Calculated ionisation energy and minimum direct gap of single layers

This table gathers calculated values of the ionisation energy and minimum direct gap for 15 single layers. All of them come from PBEsol calculations run in GPAW. A prior relaxation with r2SCAN provided the crystal structures on which these calculations are based.

```
crystal	ionisation energy (eV)	minimum direct gap (eV)
GaBi2SbTe6	5.14	0.65
Sb2Te3	4.74	0.80
HfBr2	4.22	0.88
As2Te3	4.59	0.67
Bi2Te3	5.14	1.16
BiSbS3	5.83	1.27
AlCl3	7.59	5.70
Sb2Se3	5.04	0.92
ZrBr2	4.32	0.62
Ga2Te3	4.49	0.31
SnPHO3	5.96	4.26
Zr2SeS3	6.70	0.98
BiSbSe3	5.47	1.07
WSeS	5.41	1.64
BiSbTe3	5.07	1.06
```

For most pairs of crystals in the table, the one whose minimum direct gap is larger also has the higher ionisation energy. Not every pair fits the tendency. The minimum direct gap of WSeS (1.64 eV) is larger than that of Zr2SeS3 (0.98 eV), but the ionisation energy of WSeS, 5.41 eV, is lower than the 6.70 eV found for Zr2SeS3.